Each row of the table is one of 12 crystals that contain antimony. The columns give the mean nearest-neighbour distance and formation energy. These are results of PBEsol calculations in VASP 6.6.1.

```
crystal      structure  mean nearest-neighbour distance (Å)  formation energy (eV/atom)
LiLaCdSbAs        Pmmm                               2.8497                     -0.6812
AuSbTeSe           R3m                               2.8372                     -0.0728
VSb2            I4/mcm                               2.7969                     -0.1334
Ga2Au2Bi3Sb         Pm                               2.7725                      0.0000
Mg3SbAs           Cmme                               2.7064                     -0.3366
SbTe3H             R-3                               2.3909                      0.1943
LaCd2SbO6          R-3                               2.0837                     -1.8884
LiFeSbO4          Pnma                               1.9609                     -1.3566
TaSbO5          Pmc2_1                               1.9358                     -2.1004
Nb3SbO10            Cm                               1.9054                     -2.3489
Zn2SbAsO7         C2/m                               1.8355                     -1.3638
Si2BiSbO8        I-4m2                               1.7488                     -1.9394
```

The largest mean nearest-neighbour distance in the table belongs to LiLaCdSbAs, at 2.8497 Å. The smallest belongs to Si2BiSbO8, at 1.7488 Å. As a rule, a higher formation energy goes with a larger mean nearest-neighbour distance in this table. The tendency does not hold for SbTe3H and LiLaCdSbAs. The formation energy of SbTe3H is 0.1943 eV/atom, that of LiLaCdSbAs is -0.6812 eV/atom. The mean nearest-neighbour distance of SbTe3H is 2.3909 Å, that of LiLaCdSbAs is 2.8497 Å, so it is smaller for SbTe3H.

These calculations do not settle whether each crystal can be made. Several may exist only on paper.